## Results for crystals that contain silicon: volume per atom and maximum atomic spin moment

Each row gives the calculated volume per atom and maximum atomic spin moment for one of 8 crystals that contain silicon. The calculations used WC, run in GPAW 26.7.0.

| crystal | structure | volume per atom (Å³) | max. spin moment of an atom (μB) |
|---|---|---|---|
| Fe4Co2SiGe | P-4m2 | 11.030 | 2.630 |
| Fe6SiPb | R-3m | 12.314 | 2.443 |
| CrSi2 | fluorite | 14.716 | 1.973 |
| Fe6SiGeB | P-6 | 10.841 | 2.169 |
| InFe6Si | R-3m | 11.944 | 2.405 |
| Fe6SiSn2 | P-62m | 13.535 | 2.260 |
| Fe6SiSn | R-3m | 11.877 | 2.477 |
| VFe2Si | Heusler | 10.893 | 0.454 |

No clear relation between volume per atom and maximum atomic spin moment is apparent in this table.